## Computed transverse speed of sound and longitudinal speed of sound for a set of crystals that contain boron

The data set covers 14 crystals that contain boron. For each of them the transverse speed of sound and longitudinal speed of sound were calculated in the unnamed plane-wave code with PBEsol, and the results are listed in the table.

```
crystal,structure,transverse speed of sound (km/s),longitudinal speed of sound (km/s)
AgBF4,Cmcm,1.290,3.187
Pt2B,Pnnm,1.893,4.416
GaAg2BS4,I-4,2.193,4.919
AlIn2BP4,Cm,3.208,5.841
PdW2B2,Immm,3.104,5.863
AlB2SbAs2,P3m1,3.686,6.124
ThYNi4B4C2,Cmmm,3.088,6.225
Ni2BC,Amm2,2.574,6.729
Al3BAs2P2,Fmm2,4.024,7.033
Mn5B2,C2/c,3.837,7.398
VWB4,Pmmm,4.635,7.938
MoB,I4_1/amd,5.008,8.437
B3As2N,Cmc2_1,5.735,8.949
VB2,P6_3/mmc,7.036,11.071
```

As a rule, though not without exceptions, the crystals whose transverse speed of sound is higher are also those whose longitudinal speed of sound is higher. Set against Ni2BC, AlIn2BP4 breaks the pattern: with 3.208 km/s its transverse speed of sound is higher than the 2.574 km/s of Ni2BC, but with 5.841 km/s its longitudinal speed of sound is lower than the 6.729 km/s of Ni2BC. Of all entries, VB2 has the highest longitudinal speed of sound, at 11.071 km/s, while AgBF4 has the lowest longitudinal speed of sound, at 3.187 km/s. It should be kept in mind that calculations like these cannot tell whether all of the crystals can be made, and some of them have so far existed only on paper.